The following table gives volumes per atom for 11 crystals of three elements, as calculated by VASP at the PBEsol level. The mean atomic mass listed for each crystal follows directly from its formula.

| crystal | mean atomic mass (u) | volume per atom (Å³) |
|---|---|---|
| Si3Ge2C5 (P3m1) | 28.96 | 11.1 |
| TiV3O8 (Cm) | 27.39 | 11.3 |
| Ge4Se3S (Imma) | 69.94 | 20.8 |
| Y3FeB7 (Cmcm) | 36.20 | 11.1 |
| Al2Co3Rh3 (P-6m2) | 67.44 | 12.4 |
| Al2RhRu (Pm) | 64.49 | 13.1 |
| SiGe3C (R3m) | 51.60 | 17.8 |
| Ag3AsS4 (I-42m) | 65.85 | 21.9 |
| VCoSi (Pnma) | 45.99 | 11.7 |
| AgH2N (I-4) | 30.97 | 10.9 |
| InBiH6 (P4/mmm) | 41.23 | 16.0 |

Crystals with a higher mean atomic mass tend to have a larger volume per atom. The tendency does not hold for Al2Co3Rh3 compared with SiGe3C. Although Al2Co3Rh3 has the higher mean atomic mass (67.44 u, against 51.60 u for SiGe3C), its volume per atom of 12.4 Å³ is smaller than the 17.8 Å³ of SiGe3C.